# Band gap, density and volume per atom of crystals with the rock-salt structure

Using r2SCAN+rVV10 in the unnamed code, band gap, density and volume per atom were calculated for 8 crystals with the rock-salt structure, and the table gives the results.

\begin{tabular}{lrrr}
\hline
crystal & band gap (eV) & density (g/cm³) & volume per atom (Å³) \\
\hline
ZrN & 0.00 & 7.289 & 11.99 \\
GeS & 0.00 & 4.488 & 19.37 \\
BN & 1.34 & 3.877 & 5.31 \\
BiI & 0.00 & 7.531 & 37.03 \\
CdS & 0.73 & 6.000 & 19.99 \\
ZnSe & 0.00 & 6.470 & 18.52 \\
NaF & 7.29 & 2.920 & 11.94 \\
HgS & 0.00 & 9.365 & 20.63 \\
\hline
\end{tabular}

BiI shows the largest volume per atom here (37.03 Å³), BN the smallest (5.31 Å³). A tendency is clear: where the density is higher, the volume per atom is mostly larger too. ZrN runs against this: its density is higher than that of GeS (7.289 g/cm³ against 4.488 g/cm³), yet its volume per atom, 11.99 Å³, is smaller than the 19.37 Å³ of GeS. The density follows from two numbers: the mean atomic mass in u and the volume per atom in Å³. Their ratio, multiplied by 1.6605, is the density in g/cm³.